**Crystals of space group Pmma and their calculated volume per atom and density**

For 8 crystals of space group Pmma, the volume per atom and density were computed at the PBE level with VASP. The results are collected in the table.

```
crystal	volume per atom (Å³)	density (g/cm³)
WGeO5	11.1	7.17
SiC	10.8	3.07
InAgO2	15.9	6.65
Si3Ge	21.2	3.08
CoAg	14.6	9.48
CoNiAs2	14.1	7.85
AuP2I	25.9	6.17
TiWO5	12.1	6.12
```

The largest volume per atom in the table is found for AuP2I (25.9 Å³), the smallest for SiC (10.8 Å³). The values in the table give no indication of a clear link between the density and the volume per atom.

Density is obtained as the mean atomic mass divided by the volume per atom. With the mass in u and the volume in Å³, the quotient is multiplied by 1.6605 to give g/cm³. Although AuP2I and TiWO5 have almost equal densities, 6.17 g/cm³ and 6.12 g/cm³, their volumes per atom are clearly different, at 25.9 Å³ and 12.1 Å³.